# Calculated density and volume per atom of crystals that contain tellurium

The table lists the density and volume per atom of 11 crystals that contain tellurium, calculated with rSCAN in VASP. The mean atomic mass needs no calculation of the crystal. The formula gives it.

```
crystal,structure,mean atomic mass (u),density (g/cm³),volume per atom (Å³)
PbTe,P6_3/mmc,167,6.431,43.22
CdTe,wurtzite,120,5.628,35.41
HgTe,P3_221,164,8.354,32.62
SnTe,rock salt,123,6.319,32.37
Sc2GeTe2Se2,R-3m,82,4.540,30.08
Sn3Te2S,I4/mmm,107,5.966,29.85
Mg2TeSe,Pmn2_1,64,3.567,29.70
ZnHgTeSe,R3m,118,6.763,29.01
CdTe,rock salt,120,7.050,28.27
LaTeF,P6_3mc,95,5.630,28.07
PdPtTe4,P-3m1,135,8.806,25.52
```

At 8.806 g/cm³, the density of PdPtTe4 is the highest. At 3.567 g/cm³, that of Mg2TeSe is the lowest. Crystals with a higher density mostly have a higher mean atomic mass. Compare Sn3Te2S and CdTe (wurtzite): Sn3Te2S has the higher density (5.966 g/cm³, 5.628 g/cm³), but the lower mean atomic mass (107 u, 120 u). Although CdTe (wurtzite) has heavier atoms than Sn3Te2S, its volume per atom is 35.41 Å³ against 29.85 Å³. As density is mean atomic mass over volume per atom, this makes CdTe (wurtzite) the less dense. With almost equal density, 6.431 g/cm³ for PbTe and 6.319 g/cm³ for SnTe, the two still differ clearly in mean atomic mass, 167 u against 123 u. Split the table: 3 crystals contain selenium, with a mean density of 4.957 g/cm³. The others average 6.773 g/cm³.